Here we have calculated the band gaps for 8 crystals that contain magnesium, using r2SCAN as the method and VASP 6.6.1 as the program, and collected the results in a table. For these calculations we started from crystal structures that had been relaxed with PBEsol. The mean atomic mass is listed only for comparison, since it can be found from the formula without any calculation.

| crystal | structure | band gap (eV) | mean atomic mass (u) |
|---|---|---|---|
| MgPbS2 | P4/mmm | 0.000 | 73.9 |
| MgCo6P4 | P-6m2 | 0.000 | 45.6 |
| MgZnPI | P3m1 | 1.302 | 61.9 |
| LiMg4As3 | P-6m2 | 0.179 | 41.1 |
| MgZnGa4O8 | F-43m | 3.515 | 35.5 |
| MgTiO3 | R-3 | 4.080 | 24.0 |
| MgSnCS | R3m | 0.000 | 46.8 |
| MgAg2 | Immm | 0.000 | 80.0 |

There is a clear inverse trend between the band gap and the mean atomic mass. On the whole, the crystals with a larger band gap show a lower mean atomic mass. An exception can be found in MgZnPI and MgCo6P4. With 1.302 eV, MgZnPI has a larger band gap than MgCo6P4 with 0.000 eV, yet its mean atomic mass (61.9 u) is higher than the mean atomic mass of MgCo6P4 (45.6 u).